A comparison of electron affinity and band gap across films that contain indium

Calculations with HSE06 in VASP provide the electron affinity and band gap of 11 films that contain indium, which are set out in the table below. Before these calculations were carried out, the crystal structures had been relaxed with a different method, PBEsol.

| crystal | crystal structure | film | electron affinity (eV) | band gap (eV) |
|---|---|---|---|---|
| AlGaInP3(11-20) | P3m1 | 7.9 Å | 3.88 | 2.02 |
| InBr(010) | Cmcm | 6.0 Å | 2.26 | 3.03 |
| ScInSeS(11-20) | – | 7 Å, Se at the surface | 3.30 | 1.75 |
| InAlN2(11-20) | – | 8 Å, In at the surface | 3.86 | 2.14 |
| GaInAs2(100) | – | 12 Å, As at the surface | 3.73 | 1.64 |
| AlInP2(11-20) | P3m1 | 8.0 Å | 3.56 | 2.46 |
| GaIn2As3(100) | Imm2 | 8.4 Å | 3.63 | 1.67 |
| GaIn2N3(11-20) | P3m1 | 6.8 Å | 4.34 | 1.65 |
| AlIn2Cu3O6(100) | – | 14 Å, O at the surface | 5.26 | 1.27 |
| GaIn4As4P(100) | I-4m2 | 4.2 Å | 3.54 | 1.95 |
| Al5InAs6(010) | Cm | 6.1 Å | 4.88 | 0.85 |

Within this set, InBr(010) has the largest band gap, at 3.03 eV, whereas Al5InAs6(010) has the smallest band gap, at 0.85 eV. As a rough tendency, rather than a strict rule, the electron affinity is smaller for those crystals whose band gap is larger. An exception can be seen in AlGaInP3(11-20) compared with GaIn2As3(100), since AlGaInP3(11-20) has a larger band gap (2.02 eV as opposed to 1.67 eV) but a larger electron affinity (3.88 eV as opposed to 3.63 eV). The mean band gap is 1.53 eV among the 4 crystals that contain arsenic and 2.05 eV among those that do not.